### Tabulated density and mean nearest-neighbour distance for crystals that contain fluorine

Collected below are the density and mean nearest-neighbour distance of 8 crystals that contain fluorine, obtained from CHGNet 0.3.0+D3(BJ) calculations carried out with the chgnet package. Unlike the other columns, the mean atomic mass requires no calculation, since it is fixed by the formula.

| crystal | structure | density (g/cm³) | mean nearest-neighbour distance (Å) | mean atomic mass (u) |
|---|---|---|---|---|
| SnF4 | C2/c | 5.61 | 2.05 | 38.94 |
| BiF5 | I4/m | 5.33 | 2.04 | 50.66 |
| InF3 | ReO3 type | 3.93 | 2.09 | 42.95 |
| CrF2 | P2_1/c | 3.83 | 2.03 | 30.00 |
| TiBr2F2 | Cmmm | 3.25 | 2.14 | 49.13 |
| KNaMnF4 | I4mm | 2.88 | 2.17 | 27.57 |
| NaBF4 | Cmcm | 2.58 | 1.56 | 18.30 |
| SiF4 | C2/c | 2.32 | 1.59 | 20.82 |

At the upper end of the density values stands SnF4 with 5.61 g/cm³. The lower end is held by SiF4, with 2.32 g/cm³. Crystals with a higher density tend to have a higher mean atomic mass as well. Counter to this trend, the density of SnF4 (5.61 g/cm³) is higher than that of TiBr2F2 (3.25 g/cm³), and yet the mean atomic mass of SnF4 (38.94 u) is lower than that of TiBr2F2 (49.13 u). TiBr2F2 is the less dense of the two, even though its atoms are heavier than those of SnF4. The cause lies in the space they occupy: the volume per atom is 25.10 Å³ for TiBr2F2, against 11.52 Å³ for SnF4. Since density is mean atomic mass over volume per atom, the extra room more than offsets the extra mass.